## Table of calculated distance to the site's neighbours, substitution energy and change in volume per atom for point defects in crystals that contain gallium

We calculated the distance to the site's neighbours, substitution energy and change in volume per atom of 11 point defects in crystals that contain gallium using PET-MAD-S 1.6+D3(BJ) as implemented in UPET, and the results are collected in the following table.

```
crystal     crystal structure                      defect  mean distance to neighbours (Å)  substitution energy (eV)  change in volume (%)
LiGaPb2O6               P-31m  Sb-doped, cell of 30 atoms                             1.99                     -3.42                 3.335
Ga2AsP                     Pm   S-doped, cell of 24 atoms                             2.48                     -0.27                -0.375
Ga2SbP                  P-4m2  Te-doped, cell of 32 atoms                             2.74                      0.23                 2.638
GaSb              zinc blende  Cd-doped, cell of 32 atoms                             2.74                      0.47                 0.951
Al3GaSb3As                R3m  Hg-doped, cell of 32 atoms                             2.73                      0.96                 0.980
GaInBiAs                  R3m  Pb-doped, cell of 28 atoms                             2.84                      1.02                 1.412
Ga3InAs4                P-43m  Pb-doped, cell of 32 atoms                             2.66                      1.24                 1.035
Ga4As3P                 P-43m  Si-doped, cell of 32 atoms                             2.37                      1.32                 0.480
Al2GaP3                  P3m1  Cd-doped, cell of 24 atoms                             2.48                      1.46                 2.014
GaInCu2Se4                I-4  Ge-doped, cell of 32 atoms                             2.46                      1.65                 0.399
GaInSe2                   R3m  Sb-doped, cell of 28 atoms                             2.75                      2.03                 1.354
```

The data do not reveal a clear dependence of the substitution energy on the change in volume per atom. Of all entries, Sb-doped GaInSe2 shows the highest substitution energy, 2.03 eV, and Sb-doped LiGaPb2O6 the lowest, -3.42 eV. A mean substitution energy of 1.48 eV is found for the 4 crystals that contain indium, against 0.11 eV for the remaining crystals.